Calculated mean nearest-neighbour distance and band gap for crystals of space group Cmc2_1

This table holds mean nearest-neighbour distance and band gap for 13 crystals of space group Cmc2_1. The values come from PBE calculations in SIESTA.

| crystal | mean nearest-neighbour distance (Å) | band gap (eV) |
|---|---|---|
| PdPt2Se3 | 2.6162 | 0.00 |
| Pd4Si3Ge | 2.4875 | 0.00 |
| Pt4Si3Ge | 2.4650 | 0.00 |
| Zn2CdS3 | 2.4100 | 1.83 |
| CoPt3Si4 | 2.3663 | 0.00 |
| Ni4Si3Ge | 2.3081 | 0.00 |
| AlIn2N3 | 2.0491 | 0.49 |
| LaTaO4 | 2.0392 | 3.31 |
| Hf2N2O | 1.9868 | 3.31 |
| Sc2SiO5 | 1.8695 | 3.88 |
| Ge2N2O | 1.8295 | 2.42 |
| Li2SiO3 | 1.7472 | 5.02 |
| B3P2N | 1.7243 | 1.76 |

For Li2SiO3 and B3P2N, the mean nearest-neighbour distance is close (1.7472 Å, 1.7243 Å), while the band gap is not (5.02 eV, 1.76 eV). The band gap tends to be smaller where the mean nearest-neighbour distance is larger.

One exception: LaTaO4 has a larger mean nearest-neighbour distance than B3P2N (2.0392 Å against 1.7243 Å), while its band gap is larger (3.31 eV against 1.76 eV). Another pair runs against the tendency: Zn2CdS3 has the larger mean nearest-neighbour distance (2.4100 Å, against 2.3081 Å for Ni4Si3Ge) but the larger band gap (1.83 eV, against 0.00 eV).

With PBE, calculated band gaps tend to fall short of measured ones.